# Calculated maximum gap near the Fermi level and maximum atomic spin moment of point defects in crystals that contain nitrogen

With VASP, the maximum gap near the Fermi level and maximum atomic spin moment were computed at the RPBE level for 6 point defects in crystals that contain nitrogen, which are collected in the following table. The crystal structures used here had been relaxed beforehand with PBE.

```
crystal	crystal structure	defect	max. gap near the Fermi level (eV)	max. spin moment of an atom (μB)
Li2PNO6	R32	25% Pt	0.479	0.9
Si5GeN8	I-4	Al-doped, cell of 28 atoms	3.095	0.1
Ge2SiN4	Cc	N interstitial, cell of 29 atoms	0.538	0.3
ScN	rock salt	Sc vacancy, cell of 31 atoms	0.425	0.1
GaN	zinc blende	Si-doped, cell of 32 atoms	0.472	0.1
Al2GaN3	Cm	Hg-doped, cell of 36 atoms	2.272	0.1
```

In this table, the maximum gap near the Fermi level does not follow the maximum atomic spin moment in any clear way.